Data on crystals of three elements: density and volume per atom

This table collects calculated density and volume per atom for 14 crystals of three elements, obtained with LDA as implemented in VASP. No calculation is needed for the mean atomic mass, which is determined by the formula.

| crystal | structure | density (g/cm³) | mean atomic mass (u) | volume per atom (Å³) |
|---|---|---|---|---|
| TiMoSi2 | R-3m | 5.45 | 50.0 | 15.237 |
| WSi2C3 | I-4m2 | 6.89 | 46.0 | 11.091 |
| AlBN2 | P-4m2 | 3.45 | 16.5 | 7.915 |
| Zr5Hf3N8 | P-6m2 | 10.02 | 69.0 | 11.428 |
| TiH2O | P4/mmm | 2.28 | 16.5 | 11.976 |
| La2ScCr | Pmm2 | 6.49 | 93.7 | 23.966 |
| Sr2HN | R-3m | 4.26 | 47.6 | 18.560 |
| Ca4SiBr4 | P-43m | 2.84 | 56.4 | 32.968 |
| Fe3CoPd8 | P2/m | 11.25 | 89.8 | 13.259 |
| PdPtSi2 | Pmc2_1 | 10.20 | 89.4 | 14.555 |
| Sc2GaN3 | Immm | 5.36 | 33.6 | 10.410 |
| FeAsS | P2_1/c | 6.60 | 54.3 | 13.648 |
| CoNi3Si8 | P4/mmm | 5.05 | 38.3 | 12.607 |
| W2TeS3 | P-3m1 | 8.69 | 98.6 | 18.829 |

The volume per atom ranges from 7.915 Å³ for AlBN2 to 32.968 Å³ for Ca4SiBr4. In general, a higher mean atomic mass goes with a larger volume per atom in this table, though not in every case. One case against the tendency: Zr5Hf3N8, with a higher mean atomic mass than Sr2HN (69.0 u against 47.6 u), has a volume per atom of 11.428 Å³, which is smaller than the 18.560 Å³ of Sr2HN.

Compared with measurement, the volumes given by LDA are usually slightly small and the densities slightly high.